Computed band gap and effective electron mass for crystals of space group Cmmm

For 11 crystals of space group Cmmm, the band gap and effective electron mass were calculated with LDA using CP2K, and the results are given in the following table. Unlike the other columns, the mean atomic mass was taken from the formula rather than calculated.

```
crystal,band gap (eV),mean atomic mass (u),electron mass (mₑ)
VGaO4,0.366,31,0.716
AlIn3N4,0.505,53,0.286
BiSbO4,0.601,66,0.367
TiSiO4,0.961,23,0.807
ZrGeO4,1.283,38,0.376
CaZnO2,1.639,34,0.339
RbKAl2Br8,2.275,68,0.309
Zr2TiPb3O9,2.390,66,0.365
Si3SnO8,3.651,28,0.379
RbKAl2Cl8,3.658,39,0.448
Mg3CdF8,4.596,28,0.544
```

No crystal in the table exceeded TiSiO4 in effective electron mass (0.807 mₑ), and none fell below AlIn3N4 (0.286 mₑ). A lower mean atomic mass was usually found in the crystals whose effective electron mass was larger. One exception was BiSbO4, whose effective electron mass of 0.367 mₑ was larger than the 0.339 mₑ of CaZnO2, while its mean atomic mass, 66 u, was higher than that of CaZnO2, 34 u.

Calculations of this type could not tell whether each of the crystals was possible to make, and a number of them existed only on paper.